The formation energy, density and mean nearest-neighbour distance shown below were computed for 9 crystals that contain hafnium using MACE-MPA-0 in MACE.

| crystal | structure | formation energy (eV/atom) | density (g/cm³) | mean nearest-neighbour distance (Å) |
|---|---|---|---|---|
| HfSi | CsCl type | −0.31 | 9.446 | 2.868 |
| ZrHfNb2Si4 | Pmm2 | −0.45 | 7.035 | 2.634 |
| HfCo6Si2Ge4 | P-6m2 | −0.40 | 8.702 | 2.404 |
| Zr5HfN6 | P-6m2 | −1.71 | 8.173 | 2.294 |
| ZrHfCN | R3m | −1.43 | 10.008 | 2.291 |
| Hf3O | P312 | −1.41 | 13.267 | 2.282 |
| Hf3C2N | P-3m1 | −1.35 | 12.993 | 2.280 |
| HfTa2NbV2C4 | Pm | −0.53 | 10.579 | 2.139 |
| Hf3SnO8 | Amm2 | −3.16 | 9.491 | 2.053 |

The mean nearest-neighbour distance ranges from 2.053 Å for Hf3SnO8 to 2.868 Å for HfSi. Crystals with a higher density tend to have a smaller mean nearest-neighbour distance. Among the departures from this tendency is Hf3O. Its density of 13.267 g/cm³ exceeds the 9.491 g/cm³ of Hf3SnO8, whereas its mean nearest-neighbour distance (2.282 Å) is larger than the 2.053 Å found for Hf3SnO8.